### Computed density, lattice parameter a and band gap for a set of crystals of space group P31m that contain phosphorus

I calculated the density, lattice parameter a and band gap of 8 crystals of space group P31m that contain phosphorus with PBE, using Quantum ESPRESSO, and the values are collected below. I list the mean atomic mass for reference. It comes from the formula, not from the calculations.

<table>
<tr><th>crystal</th><th>density (g/cm³)</th><th>a (Å)</th><th>band gap (eV)</th><th>mean atomic mass (u)</th></tr>
<tr><td>Cd2BiPTe6</td><td>6.449</td><td>7.189</td><td>0.00</td><td>123</td></tr>
<tr><td>GaIn5As3P3</td><td>4.940</td><td>7.321</td><td>0.00</td><td>80</td></tr>
<tr><td>GaIn5P6</td><td>4.526</td><td>7.185</td><td>0.59</td><td>69</td></tr>
<tr><td>Ga5InAs3P3</td><td>4.682</td><td>6.952</td><td>0.36</td><td>65</td></tr>
<tr><td>AlGa2In3P6</td><td>4.097</td><td>6.994</td><td>0.85</td><td>58</td></tr>
<tr><td>B6Sb3AsP2</td><td>5.121</td><td>6.051</td><td>0.30</td><td>47</td></tr>
<tr><td>Al2Ga3InP3N3</td><td>4.356</td><td>6.175</td><td>0.00</td><td>43</td></tr>
<tr><td>B6AsP2N3</td><td>3.673</td><td>5.082</td><td>0.48</td><td>20</td></tr>
</table>

Crystals with a higher mean atomic mass mostly have a larger lattice parameter a as well. Compared with GaIn5As3P3, Cd2BiPTe6 has a higher mean atomic mass (123 u against 80 u) and still a lattice parameter a that is smaller (7.189 Å against 7.321 Å).

At the top of the range in lattice parameter a is GaIn5As3P3 with 7.321 Å, at the bottom B6AsP2N3 with 5.082 Å. For the 5 crystals that contain indium, the lattice parameter a averages 6.925 Å, while the others average 6.107 Å. The densities here come from PBE, which usually gives slightly too large volumes and therefore slightly too low densities. Whether every crystal here can be made is not something these calculations show. Some of them exist only on paper.